## Crystals of space group Pm that contain sulfur, with calculated Young's modulus, maximum zone-centre phonon frequency without LO shift, Poisson's ratio and longitudinal speed of sound

For 6 crystals of space group Pm that contain sulfur we calculated the Young's modulus, maximum zone-centre phonon frequency without LO shift, Poisson's ratio and longitudinal speed of sound with PET-OMAD-S, using UPET, and collected the results in the table below.

| crystal | Young's modulus (GPa) | max. phonon at Γ, no LO shift (cm⁻¹) | Poisson's ratio | longitudinal speed of sound (km/s) |
|---|---|---|---|---|
| Ag6AsPS8 | 41.31 | 498 | 0.368 | 3.8 |
| Cu3PS4 | 68.35 | 449 | 0.360 | 5.2 |
| Pb6Te2Se3S | 59.09 | 164 | 0.289 | 3.1 |
| Sn6Te2Se3S | 58.47 | 170 | 0.288 | 3.5 |
| Ge6Te2Se3S | 60.88 | 221 | 0.261 | 3.6 |
| TaNbW2S8 | 121.39 | 459 | -0.117 | 4.2 |

The highest maximum zone-centre phonon frequency without LO shift here is that of Ag6AsPS8, 498 cm⁻¹, and the lowest is that of Pb6Te2Se3S, 164 cm⁻¹. Across the table, a higher maximum zone-centre phonon frequency without LO shift tends to go with a higher longitudinal speed of sound. Ag6AsPS8 and Cu3PS4 go against this tendency. Ag6AsPS8 has the higher maximum zone-centre phonon frequency without LO shift of the two (498 cm⁻¹ against 449 cm⁻¹), yet its longitudinal speed of sound (3.8 km/s) is lower than that of Cu3PS4 (5.2 km/s). The maximum zone-centre phonon frequency without LO shift decreases steadily as one element moves down its group of the periodic table: Ge6Te2Se3S 221 cm⁻¹, Sn6Te2Se3S 170 cm⁻¹, Pb6Te2Se3S 164 cm⁻¹. Averaging the maximum zone-centre phonon frequency without LO shift over the 3 crystals that contain selenium gives 185 cm⁻¹. The same average over the other crystals gives 469 cm⁻¹.